The table below lists the maximum zone-centre phonon frequency without LO shift, minimum optical phonon frequency and mean nearest-neighbour distance of 20 crystals of four elements, calculated with r2SCAN in the unnamed code.

```
crystal      structure  max. phonon at Γ, no LO shift (cm⁻¹)  min. optical phonon at Γ (cm⁻¹)  mean nearest-neighbour distance (Å)
SrTi2SnO6         Amm2                                729.16                            -66.8                                1.969
AlGa2In3As6       P31m                                336.69                             51.5                                2.505
Ti4PdPt3Ge4      P-43m                                290.79                            106.8                                2.566
LiTaCu2S4        P-42m                                434.25                             86.3                                2.339
LiCuIBr           P3m1                                289.80                             39.9                                2.531
MgZr4ZnO10        Amm2                                717.70                             61.8                                2.023
Ga3InAs2N2        P3m1                                614.06                             34.8                                2.160
BaSr2Hf3O9       P-3m1                                832.74                           -110.8                                2.231
ZnHgSeS           Pmm2                                265.05                             34.8                                2.439
Ga2In2AsP3        Pmm2                                354.44                             59.0                                2.440
SrZrAg2S4         Cmm2                                347.03                             39.5                                2.588
ZnCd3HgSe5          Cm                                206.81                             22.4                                2.577
K2SrCdSb2       Pmc2_1                                153.01                             49.2                                3.197
TiNb2CN2         P-6m2                                650.64                            135.0                                2.198
Al2Ag2SeS3          C2                                437.51                             29.9                                2.351
GaIn4Bi2P3        Imm2                                302.87                             14.6                                2.633
ScPb2BiO6        Fm-3m                                763.80                           -176.9                                2.239
Mg2TiGeO6         C2/m                                729.75                            -97.3                                1.942
Ti2VC2N           I4mm                                677.73                            236.4                                2.098
K2Ag2GeSe4        Fddd                                283.52                             22.3                                2.627
```

As a tendency, a larger mean nearest-neighbour distance went with a lower maximum zone-centre phonon frequency without LO shift in this table. The trend did not hold for SrZrAg2S4 and ZnHgSeS: SrZrAg2S4 had the larger mean nearest-neighbour distance (2.588 Å, against 2.439 Å for ZnHgSeS), but its maximum zone-centre phonon frequency without LO shift, 347.03 cm⁻¹, was higher than that of ZnHgSeS, 265.05 cm⁻¹. Likewise, BaSr2Hf3O9 had a larger mean nearest-neighbour distance than MgZr4ZnO10, 2.231 Å as opposed to 2.023 Å, while the maximum zone-centre phonon frequency without LO shift of BaSr2Hf3O9 was higher than that of MgZr4ZnO10, 832.74 cm⁻¹ as opposed to 717.70 cm⁻¹. Of the crystals in the table, K2SrCdSb2 had the largest mean nearest-neighbour distance (3.197 Å) and Mg2TiGeO6 the smallest mean nearest-neighbour distance (1.942 Å).

We recorded imaginary phonon frequencies as negative numbers in the table. Any such value indicated that the structure was not stable as it stood.